### Band gap, electron affinity and surface energy relative to the bulk and H2 of films with (110) faces

For 6 films with (110) faces, the table gives the band gap, electron affinity and surface energy relative to the bulk and H2 as LDA calculations in CP2K yield them.

```
crystal,crystal structure,film,band gap (eV),electron affinity (eV),surface energy against bulk and H2 (J/m²)
Si(110),diamond,"13.6 Å, H-capped",0.848,3.763,0.0
Ge(110),Ia-3,"4.9 Å, H-capped",1.560,2.995,0.1
SiGe(110),zinc blende,"11.8 Å, H-capped",0.942,3.324,0.1
SiGe2Sn(110),I-42d,"8.4 Å, H-capped",1.178,3.199,0.2
GeSn(110),zinc blende,"8.6 Å, H-capped",0.889,3.425,0.3
Sn(110),diamond,"9.5 Å, H-capped",0.725,3.839,0.3
```

Sorting the crystals by electron affinity gives exactly the reverse of the order by band gap, without exception. At the top of the range in band gap stands Ge(110) with 1.560 eV. At the bottom stands Sn(110) with 0.725 eV.